12 crystals of space group Cm that contain germanium were calculated with SevenNet-l3i5 in SevenNet. The table gives their shear modulus, bulk modulus and mean nearest-neighbour distance.

| crystal | shear modulus (GPa) | bulk modulus (GPa) | mean nearest-neighbour distance (Å) |
|---|---|---|---|
| Sc3ZrHf4Si4Ge4 | 50 | 118 | 2.6488 |
| W3Ge2SnO15 | 65 | 150 | 1.8949 |
| Si5Ge3Sn4 | 21 | 55 | 2.5000 |
| Na4SiGeS5O | 11 | 27 | 2.2434 |
| Na4SiGeS6 | 10 | 25 | 2.3777 |
| Si3GeC2 | 54 | 113 | 1.9788 |
| HfGeN2O | 44 | 88 | 1.8576 |
| SiGe | 39 | 78 | 2.4010 |
| SiGe3Sn2 | 22 | 58 | 2.5057 |
| Si2Ge3Sn3 | 23 | 59 | 2.5395 |
| In2SiGeO7 | 50 | 132 | 1.7738 |
| W3Si5Ge | 96 | 219 | 2.6236 |

The mean nearest-neighbour distance is largest for Sc3ZrHf4Si4Ge4 at 2.6488 Å and smallest for In2SiGeO7 at 1.7738 Å. Knowing the mean nearest-neighbour distance of an entry says little about its bulk modulus in this table. Sc3ZrHf4Si4Ge4: mean nearest-neighbour distance 2.6488 Å, bulk modulus 118 GPa. W3Si5Ge: mean nearest-neighbour distance 2.6236 Å, bulk modulus 219 GPa. Close in mean nearest-neighbour distance, far apart in bulk modulus.